Computed density of states near the Fermi level and degree of spin polarisation near the Fermi level for crystals that contain vanadium

Using VASP 6.6.1 at the PBE+rVV10L level, we obtained the density of states near the Fermi level and degree of spin polarisation near the Fermi level of 8 crystals that contain vanadium, as listed below. For the geometries, we relied on an earlier relaxation with PBEsol. Unlike the other columns, the mean atomic mass is obtained from the formula rather than from the calculations.

\begin{tabular}{lrrr}
\hline
crystal & DOS within 0.2 eV of the Fermi level (states/eV per atom) & mean atomic mass (u) & degree of spin polarisation (\%) \\
\hline
VWO5 (Amm2) & 0.349 & 45 & 69 \\
V3S4 (C2/m) & 0.467 & 40 & 7 \\
TiVO4 (Cmmm) & 0.473 & 27 & 99 \\
VO2 (rutile) & 0.489 & 28 & 91 \\
V3Se4 (C2/m) & 0.498 & 67 & 13 \\
NbVO4 (Cmmm) & 0.543 & 35 & 82 \\
V3Te4 (C2/m) & 0.720 & 95 & 13 \\
VPd3 (I4/mmm) & 0.825 & 93 & 27 \\
\hline
\end{tabular}

Among the crystals listed, the highest degree of spin polarisation near the Fermi level is found for TiVO4, at 99 %, while V3S4 has the lowest, at 7 %. With few exceptions, the degree of spin polarisation near the Fermi level is lower where the mean atomic mass is higher. For VPd3 and V3S4, the trend does not hold: the mean atomic mass is 93 u for VPd3 and 40 u for V3S4, whereas the degree of spin polarisation near the Fermi level is 27 % and 7 %, respectively, so the degree of spin polarisation near the Fermi level of VPd3 is higher. Of the crystals in the table, 4 contain oxygen. Their mean degree of spin polarisation near the Fermi level is 85 %, whereas that of the others is 15 %.